**Table of volume per atom and density for crystals of two elements**

The following table holds calculated volume per atom and density for 13 crystals of two elements. The calculations used PBE+D3(BJ) and were run in VASP 6.6.1.

| crystal | volume per atom (Å³) | density (g/cm³) |
|---|---|---|
| Bi2Te3 (C2/m) | 34.1 | 7.81 |
| ZrTe5 (Cmcm) | 32.1 | 6.29 |
| BiCl4 (Cmmm) | 28.9 | 4.04 |
| TeSe (P2) | 28.3 | 6.06 |
| TiBr2 (CdI2 type) | 22.6 | 5.09 |
| ZrSe2 (Pca2_1) | 22.6 | 6.11 |
| In2S3 (P-3m1) | 22.5 | 4.81 |
| Se3S5 (Cm) | 21.5 | 3.84 |
| AsP (P2_1) | 19.7 | 4.47 |
| ZnS (zinc blende) | 19.5 | 4.16 |
| InN (rock salt) | 12.7 | 8.40 |
| Ge3N4 (Fd-3m) | 10.2 | 6.35 |
| Si3N4 (Fd-3m) | 8.3 | 4.03 |

The density does not follow the volume per atom in any recognisable way within this table. A crystal's density is its mean atomic mass divided by its volume per atom. The conversion from u per Å³ to g/cm³ requires a factor of 1.6605.